### Data set of crystals that contain carbon with density and volume per atom

With BLYP in VASP 6.6.1, the density and volume per atom were calculated for 10 crystals that contain carbon. The table collects the results. The mean atomic mass is not a result of the calculations. It follows directly from the chemical formula.

```
crystal    structure  mean atomic mass (u)  density (g/cm³)  volume per atom (Å³)
MgC2        P4_2/mnm                  16.1             2.01                 13.28
HfC        rock salt                  95.3            12.19                 12.98
WC              Cmmm                  97.9            12.74                 12.76
CaBeBC          P3m1                  18.0             2.38                 12.52
WC         rock salt                  97.9            14.84                 10.96
WC           WC type                  97.9            14.84                 10.96
SiC         wurtzite                  20.0             3.09                 10.76
SiC      zinc blende                  20.0             3.09                 10.76
TiC        rock salt                  29.9             4.73                 10.52
CO2            I-42d                  14.7             3.02                  8.08
```

On the whole, density follows mean atomic mass: where the mean atomic mass is higher, the density tends to be higher. One exception is MgC2: its mean atomic mass is higher than that of CO2 (16.1 u against 14.7 u), yet its density is lower, at 2.01 g/cm³ against 3.02 g/cm³. The lower density of MgC2, despite heavier atoms than in CO2, comes from the space each atom occupies. In MgC2 this is 13.28 Å³, against 8.08 Å³ in CO2.